# Volume per atom, density and density of states near the Fermi level of crystals of space group I4/mmm

Below are volume per atom, density and density of states near the Fermi level for 15 crystals of space group I4/mmm. They come from calculations with r2SCAN, carried out in the unnamed plane-wave code. The mean atomic masses were worked out from the formulas alone.

```
crystal     mean atomic mass (u)  volume per atom (Å³)  density (g/cm³)  DOS within 0.2 eV of the Fermi level (states/eV per atom)
NbAu2                     162.28                 17.46            15.43                                                      0.640
WSi2                       80.00                 13.41             9.91                                                      0.069
WAs2                      111.23                 18.78             9.84                                                      0.687
Al3Ru4Mo                   72.65                 13.64             8.84                                                      0.353
Ga4Ag3                     86.07                 17.40             8.21                                                      0.270
Ba2IrO4                    75.84                 15.34             8.21                                                      0.496
VCd3                       97.04                 19.85             8.12                                                      0.588
In4Cu3                     92.85                 19.20             8.03                                                      0.352
ZrNb3N4                    53.25                 11.05             8.00                                                      0.455
InAg4Sn2Sb                113.19                 23.63             7.95                                                      0.459
YAg2                      101.55                 21.22             7.95                                                      0.384
V2Sn                       73.53                 15.67             7.79                                                      0.636
SrCd4                     107.45                 26.72             6.68                                                      0.521
CaCu2P2                    45.82                 15.54             4.90                                                      0.273
CrIn2F4                    51.09                 17.50             4.85                                                      0.332
```

Of all entries, SrCd4 shows the largest volume per atom (26.72 Å³) and ZrNb3N4 the smallest (11.05 Å³). On the whole, the volume per atom rises with the mean atomic mass: where the mean atomic mass is higher, the volume per atom is mostly larger too. For WSi2 and CrIn2F4 the order is different: WSi2 has the higher mean atomic mass (80.00 u versus 51.09 u), while its volume per atom (13.41 Å³) is smaller than that of CrIn2F4 (17.50 Å³). Among the 3 crystals that contain silver, the mean volume per atom is 20.75 Å³, compared with 17.01 Å³ for the remaining ones.